## Crystals of space group Cm compared by effective electron mass, effective hole mass and band gap

We calculated the effective electron mass, effective hole mass and band gap of 15 crystals of space group Cm with PBE, using CP2K 2026.2, and list them in the table. All structures had been relaxed with PBEsol before the properties were calculated with a different method. Unlike the other columns, the mean atomic mass is not calculated but taken from the chemical formula. Band gaps calculated with PBE are usually smaller than measured ones.

| crystal | mean atomic mass (u) | electron mass (mₑ) | hole mass (mₑ) | band gap (eV) |
|---|---|---|---|---|
| YSc4Al2N7 | 30.05 | 0.281 | 0.45 | 0.4 |
| InAlSb2 | 96.33 | 0.046 | 0.10 | 0.5 |
| Al5In3Sb2As2P4 | 62.29 | 0.118 | 0.21 | 0.6 |
| Cd3Te2Se | 111.90 | 0.060 | 0.15 | 0.6 |
| ZnCd6Te6S | 109.82 | 0.069 | 0.16 | 0.7 |
| Al2Ga2Se3S3 | 52.65 | 0.182 | 0.83 | 0.8 |
| AlGa7As5P3 | 61.41 | 0.080 | 0.15 | 0.9 |
| YScIn2N4 | 52.44 | 0.162 | 0.55 | 1.2 |
| Sc2AlInN4 | 35.97 | 0.528 | 0.52 | 1.3 |
| In2GeSnO7 | 48.45 | 0.225 | 2.05 | 1.6 |
| YGa5N6 | 43.46 | 0.177 | 1.38 | 1.6 |
| Mg3CdO4 | 31.17 | 0.290 | 1.10 | 2.0 |
| YAl3Ga2N6 | 32.78 | 0.257 | 1.46 | 2.5 |
| ZrHfGe2O8 | 45.25 | 0.552 | 2.37 | 3.6 |
| GaAl3N4 | 25.84 | 0.277 | 0.66 | 3.6 |

On the whole, the band gap is larger where the effective hole mass is larger, although the rule is not strict. In2GeSnO7 and GaAl3N4 provide a counterexample. The effective hole mass of In2GeSnO7 is larger (2.05 mₑ against 0.66 mₑ), but the band gap of In2GeSnO7 is smaller (1.6 eV against 3.6 eV).